**Density, mean nearest-neighbour distance and formation energy of crystals of space group P-6m2**

So what's in the table: 13 crystals of space group P-6m2, with density, mean nearest-neighbour distance and formation energy for each, worked out using PET-MAD-S 1.6+D3(BJ) in UPET 0.3.1.

```
crystal    density (g/cm³)  mean nearest-neighbour distance (Å)  formation energy (eV/atom)
ScAlN2                 3.6                                 2.03                     −1.7214
Y4As2Te3               5.1                                 2.98                     −1.1793
LaBe2N2Cl              4.8                                 2.05                     −1.0030
InS                    4.7                                 2.52                     −0.7629
GaInSeS                4.9                                 2.50                     −0.6964
WMoSe4                 7.9                                 2.53                     −0.6903
InSe                   5.5                                 2.64                     −0.6696
Be2InN2Cl              5.0                                 1.96                     −0.5635
MoTeSe                 7.3                                 2.62                     −0.5069
InTe                   5.7                                 2.82                     −0.4658
B4PN3                  2.1                                 1.57                     −0.3305
WMoTe4                 8.5                                 2.72                     −0.1998
Al2PN                  2.5                                 2.09                     −0.0217
```

Roughly speaking, crystals with a larger mean nearest-neighbour distance tend to have a higher density too. One exception is Y4As2Te3 against WMoSe4: Y4As2Te3 has the larger mean nearest-neighbour distance (2.98 Å versus 2.53 Å), but its density is lower, 5.1 g/cm³ versus 7.9 g/cm³.

There's a further exception with Be2InN2Cl and InS. The mean nearest-neighbour distance of InS (2.52 Å) is larger than that of Be2InN2Cl (1.96 Å), and yet the density of InS, 4.7 g/cm³, is lower than that of Be2InN2Cl, 5.0 g/cm³. In the series InS 2.52 Å, InSe 2.64 Å, InTe 2.82 Å, one element moves down its group, and mean nearest-neighbour distance increases every time.